Listed below are 10 crystals that contain vanadium together with their density, transverse speed of sound, longitudinal speed of sound and Poisson's ratio. These values were obtained from PET-MAD-S 1.6 calculations in UPET.

\begin{tabular}{lrrrrr}
\hline
crystal & structure & density (g/cm³) & transverse speed of sound (km/s) & longitudinal speed of sound (km/s) & Poisson's ratio \\
\hline
TaVRe2 & P2/m & 16.65 & 2.1 & 4.228 & 0.34 \\
TaVN & P3m1 & 11.47 & 2.8 & 5.612 & 0.34 \\
VWC2 & Pmm2 & 10.90 & 4.6 & 7.290 & 0.17 \\
TaVC2 & P-6 & 9.76 & 3.5 & 6.425 & 0.29 \\
NbV5Sn2 & P-4m2 & 7.78 & 2.5 & 5.264 & 0.36 \\
BiVO4 & Cmmm & 7.02 & 3.1 & 5.898 & 0.32 \\
Nb3VN5 & Cm & 6.82 & 4.4 & 7.665 & 0.25 \\
Ti2Ta2NbVSi12 & C2 & 6.25 & 4.7 & 7.327 & 0.16 \\
TiVCN & P4/mmm & 5.56 & 5.2 & 8.960 & 0.25 \\
YV2InO8 & I-4 & 5.27 & 3.2 & 6.587 & 0.35 \\
\hline
\end{tabular}

The data indicate that density and longitudinal speed of sound tend to move in opposite directions. A higher density is mostly accompanied by a lower longitudinal speed of sound. This does not hold for VWC2 and BiVO4. The density is 10.90 g/cm³ for VWC2 and 7.02 g/cm³ for BiVO4, whereas the longitudinal speed of sound is 7.290 km/s for VWC2 and 5.898 km/s for BiVO4, so that the longitudinal speed of sound of VWC2 is higher. Another case of this kind is found in Nb3VN5 and YV2InO8. The density of Nb3VN5, 6.82 g/cm³, is higher than that of YV2InO8, 5.27 g/cm³. Nevertheless, the longitudinal speed of sound of Nb3VN5 (7.665 km/s) is higher than that of YV2InO8 (6.587 km/s). The highest density in the table belongs to TaVRe2 (16.65 g/cm³). The lowest belongs to YV2InO8 (5.27 g/cm³).